Crystals that contain zirconium: minimum direct gap, effective hole mass and effective electron mass

Each of the 8 crystals that contain zirconium below appears with its minimum direct gap, effective hole mass and effective electron mass. The values come from calculations with r2SCAN in GPAW.

```
crystal    structure  minimum direct gap (eV)  hole mass (mₑ)  electron mass (mₑ)
ZrAl2O5         Cmcm                    5.466           1.181               1.477
Zr3SiO8         P2/m                    3.222           2.148               0.735
ZrAl2PbO6        R32                    3.019           1.291               1.333
ZrTiPb2O6      Fm-3m                    2.889           0.471               0.790
ZrSnPb2O6       I4/m                    2.856           0.862               0.322
ZrHfSn2O6       P4mm                    2.386           0.542               0.331
Zr2SiSnO8       Pmmm                    2.215           2.343               0.561
Zr3Si5C8         P-4                    0.671           0.817               0.499
```

At the top of the range in effective hole mass stands Zr2SiSnO8 with 2.343 mₑ. At the bottom stands ZrTiPb2O6 with 0.471 mₑ. In this set, the effective electron mass does not follow the effective hole mass in any recognizable way.